## Crystals that contain scandium: effective hole mass, effective electron mass and volume per atom

The following effective hole mass, effective electron mass and volume per atom of 10 crystals that contain scandium come from calculations I ran in the unnamed plane-wave code with r2SCAN.

| crystal | structure | hole mass (mₑ) | electron mass (mₑ) | volume per atom (Å³) |
|---|---|---|---|---|
| YSc4AlN6 | C2/m | 0.4 | 0.295 | 11.5 |
| Sc3Ga2N5 | I4/mmm | 0.3 | 0.298 | 10.7 |
| Sc5InN6 | C2/m | 0.4 | 0.310 | 11.6 |
| YSc4InN6 | C2 | 0.5 | 0.360 | 12.1 |
| Sc3GaN4 | P-43m | 2.4 | 0.364 | 13.7 |
| Y2ScInN4 | R3m | 0.4 | 0.403 | 13.3 |
| LiScO2 | R-3m | 1.2 | 0.598 | 12.5 |
| Sc3In2N5 | R-3m | 0.4 | 0.644 | 11.9 |
| Sc2PdPtSb2 | P-4m2 | 0.2 | 0.827 | 21.3 |
| Sc4PdPt3Sb4 | P-43m | 0.2 | 0.953 | 21.3 |

Where the volume per atom is larger, the effective electron mass tends to be larger too. Sc3GaN4 goes against this. Its volume per atom is larger than that of Sc3In2N5 (13.7 Å³ against 11.9 Å³), yet its effective electron mass is smaller (0.364 mₑ against 0.644 mₑ). YSc4InN6 and Sc3In2N5 have nearly the same volume per atom (12.1 Å³ and 11.9 Å³) but clearly different effective electron mass (0.360 mₑ and 0.644 mₑ). Among the 7 entries that contain nitrogen, the volume per atom averages 12.1 Å³. The remaining crystals average 18.4 Å³.